Bulk modulus, effective electron mass, mean nearest-neighbour distance and elastic constant C13 for a set of crystals of space group R3m

For this report I calculated the bulk modulus, effective electron mass, mean nearest-neighbour distance and elastic constant C13 of 7 crystals of space group R3m, using PBEsol in SIESTA, and the results are gathered in the table below. Whether each of these crystals can be made is not something this type of calculation can show, and some of them exist only on paper.

| crystal | bulk modulus (GPa) | electron mass (mₑ) | mean nearest-neighbour distance (Å) | C13 (GPa) |
|---|---|---|---|---|
| NbAu3Te3Se | 28.6 | 1.2 | 2.6245 | 19 |
| NaScTeS | 45.3 | 0.6 | 2.7551 | 25 |
| SrCaNCl | 58.0 | 0.6 | 2.6068 | 29 |
| MgZnSe2 | 56.0 | 0.1 | 2.4945 | 38 |
| Al2AsP | 77.0 | 0.3 | 2.4036 | 40 |
| MgGeSeS | 65.6 | 0.3 | 2.6937 | 43 |
| SiSnC2 | 161.2 | 0.3 | 1.9617 | 60 |

In most cases a higher bulk modulus goes with a higher elastic constant C13. SrCaNCl goes against this. Its bulk modulus is higher than that of MgZnSe2 (58.0 GPa against 56.0 GPa), yet its elastic constant C13 is lower (29 GPa against 38 GPa). Of the crystals in the table, SiSnC2 has the highest bulk modulus (161.2 GPa) and NbAu3Te3Se has the lowest bulk modulus (28.6 GPa).